# Crystals of space group P-3m1: band gaps

For 11 crystals of space group P-3m1, band gaps were calculated with VASP 6.6.1 at the HSEsol level, and the results are collected below. The crystal structures used here had been relaxed beforehand with r2SCAN. Unlike the other columns, the mean atomic mass comes from the formula and not from the calculations.

| crystal | mean atomic mass (u) | band gap (eV) |
|---|---|---|
| Be2PbP2 | 57.4 | 0.0 |
| HgPb2Te3 | 166.3 | 0.0 |
| HgPt2Te3 | 162.3 | 0.0 |
| W2MoSe9 | 97.9 | 0.0 |
| LuYAl2O6 | 41.4 | 5.2 |
| Si5Ge | 35.5 | 0.8 |
| LaAl2BiO6 | 49.8 | 3.2 |
| K2TiF6 | 26.7 | 7.1 |
| Ca3SeO2 | 38.5 | 2.3 |
| K3Mg2CdF9 | 30.0 | 7.5 |
| W2MoS9 | 62.7 | 0.0 |

Where the band gap is larger, the mean atomic mass is usually lower. For LuYAl2O6 and Si5Ge, things go the other way: LuYAl2O6 leads in band gap with 5.2 eV against 0.8 eV, but its mean atomic mass is higher, at 41.4 u compared with 35.5 u.